## Defect formation energy and maximum shift of a host atom across tin interstitials

Here are calculated defect formation energy and maximum shift of a host atom for 7 tin interstitials. The calculations were done with SevenNet-0 in SevenNet 0.13.0.

```
crystal   crystal structure                             defect  defect formation energy (eV)  max. shift of a host atom (Å)
Sn4TeS7                 R3m  Sn interstitial, cell of 25 atoms                           0.0                           0.19
YSn3             Cu3Au type  Sn interstitial, cell of 33 atoms                           2.1                           0.56
Cs2SnI6               Fm-3m  Sn interstitial, cell of 37 atoms                          −1.1                           0.77
SnO2               P4_2/nmc  Sn interstitial, cell of 25 atoms                           6.5                           0.39
Si3Sn                  P3m1  Sn interstitial, cell of 37 atoms                           2.0                           2.97
Si14GeSn              P-42m  Sn interstitial, cell of 33 atoms                           2.8                           2.61
Sn2SO3                 R-3m  Sn interstitial, cell of 25 atoms                           0.9                           0.53
```

The largest maximum shift of a host atom in the table belongs to the Sn interstitial in Si3Sn (2.97 Å), the smallest to the Sn interstitial in Sn4TeS7 (0.19 Å). Knowing the defect formation energy of a crystal here tells you little about its maximum shift of a host atom.

The defects are neutral, and their energies are for atoms exchanged with the pure elements.